Table of maximum shift of a host atom and defect formation energy for oxygen vacancies

This table covers 14 oxygen vacancies. Its columns give the maximum shift of a host atom and defect formation energy. The numbers come from MACE-MPA-0 calculations run in MACE 0.3.16.

```
crystal	crystal structure	defect	max. shift of a host atom (Å)	defect formation energy (eV)
CdCu3O4	P3m1	O vacancy (site 3 of 4), cell of 31 atoms	0.40	1.24
MgO	rock salt	O vacancy, cell of 53 atoms	0.01	1.76
CaPt3O4	Pm-3n	O vacancy, cell of 31 atoms	0.33	2.56
ZnCdO2	P-4m2	O vacancy, −2.4% biaxial strain in the (001) plane, cell of 31 atoms	0.34	3.15
Zn4CdO5	R3m	O vacancy (site 2 of 5), cell of 29 atoms	0.50	3.86
Si2GeSnO8	C2	O vacancy (site 2 of 4), cell of 23 atoms	0.51	3.92
GeSnO4	Pmn2_1	O vacancy (next to 2 Ge and 1 Sn), cell of 23 atoms	0.21	4.29
ZrTi3O8	C222	O vacancy (site 1 of 3), cell of 35 atoms	0.31	4.73
AlInO3	R32	O vacancy (2-fold site), cell of 39 atoms	0.33	5.49
BaAl2B2O7	R32	O vacancy (2-fold site), cell of 47 atoms	0.34	5.81
Ta2O5	C2/m	O vacancy (site 2 of 3), cell of 27 atoms	0.36	5.82
LaYO3	C2/m	O vacancy (site 1 of 3), cell of 29 atoms	0.22	5.96
Al3GaO6	Cm	O vacancy (site 2 of 6), cell of 29 atoms	0.52	6.55
Mg5CdO6	C2/m	O vacancy (next to 6 Mg), cell of 35 atoms	0.07	7.29
```

The defect formation energy and the maximum shift of a host atom do not follow each other in any clear way. Knowing one does not tell you the other in this table.

All defects here are neutral. Their energies assume that atoms are exchanged with the pure elements.